We calculated the change in volume per atom, density of states near the Fermi level and distance to the site's neighbours of 8 point defects in crystals that contain strontium with PBE, using SIESTA, and collected the results in the table below.

```
crystal    crystal structure                                           defect  change in volume (%)  DOS within 0.4 eV of the Fermi level (states/eV per atom)  mean distance to neighbours (Å)
Sr4LiMg                 I422                       Zn-doped, cell of 24 atoms                 -2.06                                                      1.000                            3.539
SrIr2               I4_1/amd  12.5% La, −1% biaxial strain in the (001) plane                 -0.14                                                      0.920                            3.205
SrN2                  I4/mmm                        O-doped, cell of 24 atoms                 -0.02                                                      0.561                            1.465
SrPd2            cubic Laves                                           25% Ba                  1.79                                                      0.410                            3.353
Sr2HfRuO6               I4/m                                          16.7% N                  1.10                                                      0.378                            2.009
SrAg5                 P6/mmm                                            25% K                  0.41                                                      0.332                            3.608
SrCu2Sb2              P4/nmm                                           25% Au                  3.98                                                      0.271                            2.888
BaSrNb2O6             P4/mmm                                          16.7% N                  0.03                                                      0.197                            2.020
```

Crystals with a higher density of states near the Fermi level tend to have a smaller change in volume per atom, though not in every case. One exception is SrPd2 with 25% Ba compared with BaSrNb2O6 with 16.7% N: SrPd2 with 25% Ba has the higher density of states near the Fermi level of the two (0.410 states/eV per atom against 0.197 states/eV per atom), yet its change in volume per atom is larger (1.79 % against 0.03 %). Of all the crystals listed, Zn-doped Sr4LiMg has the highest density of states near the Fermi level at 1.000 states/eV per atom, while BaSrNb2O6 with 16.7% N has the lowest at 0.197 states/eV per atom.